For 13 gold vacancies in crystals that contain gold, we calculated the maximum shift of a host atom, outward shift of the neighbours and defect formation energy with PET-OMAD-S, running UPET 0.3.1. Here is what came out.

```
crystal,crystal structure,defect,max. shift of a host atom (Å),mean outward shift of neighbours (Å),defect formation energy (eV)
Zr2Al3Au,R-3m,"Au vacancy, cell of 47 atoms",0.078,-0.07,2.80
Zr3Au,Pm-3n,"Au vacancy, cell of 31 atoms",0.019,0.02,2.38
ScAuGe,P6_3mc,"Au vacancy, cell of 35 atoms",0.237,-0.17,1.24
CuAgAu3Sn3,Pm,"Au vacancy (site 3 of 3), cell of 31 atoms",0.675,-0.23,0.96
CuAu2,P-3m1,"Au vacancy, cell of 26 atoms",0.099,-0.06,0.80
InAgAu3,P3m1,"Au vacancy (next to 2 Ag, 6 Au and 3 In), cell of 29 atoms",0.388,-0.15,0.78
Hf2Au,I4/mmm,"Au vacancy, −0.75% biaxial strain in the (001) plane, cell of 26 atoms",0.041,-0.02,0.74
AuSn,NiAs type,"Au vacancy, cell of 31 atoms",0.166,-0.11,0.67
Au2Bi,cubic Laves,"Au vacancy, cell of 23 atoms",0.115,-0.10,0.61
Cu3Au,P-6m2,"Au vacancy, cell of 35 atoms",0.074,-0.05,0.37
Au5Sn,R32,"Au vacancy (next to 10 Au and 2 Sn), cell of 23 atoms",0.119,-0.05,0.37
Au5Sb,R32,"Au vacancy (next to 9 Au and 3 Sb), cell of 23 atoms",0.130,-0.06,0.33
ZnAu,CsCl type,"Au vacancy, cell of 31 atoms",0.090,-0.09,0.11
```

As a rough rule here, the larger the outward shift of the neighbours, the smaller the maximum shift of a host atom. The Au vacancy in Au5Sn and the Au vacancy in Zr2Al3Au go against this. The outward shift of the neighbours of the Au vacancy in Au5Sn is larger (−0.05 Å versus −0.07 Å), but its maximum shift of a host atom, 0.119 Å, is larger than the 0.078 Å of the Au vacancy in Zr2Al3Au.

A further exception is the Au vacancy in Au5Sb compared with the Au vacancy in ZnAu. Although the outward shift of the neighbours of the Au vacancy in Au5Sb is larger (−0.06 Å versus −0.09 Å), its maximum shift of a host atom is larger (0.130 Å versus 0.090 Å). Averaged over the 3 crystals that contain tin, the maximum shift of a host atom is 0.320 Å. The other crystals average 0.127 Å. None of the other crystals reaches the maximum shift of a host atom of the Au vacancy in CuAgAu3Sn3, which is 0.675 Å, and none goes below that of the Au vacancy in Zr3Au, which is 0.019 Å. Defects are taken as neutral throughout, and atoms are exchanged with the pure elements when computing their energies.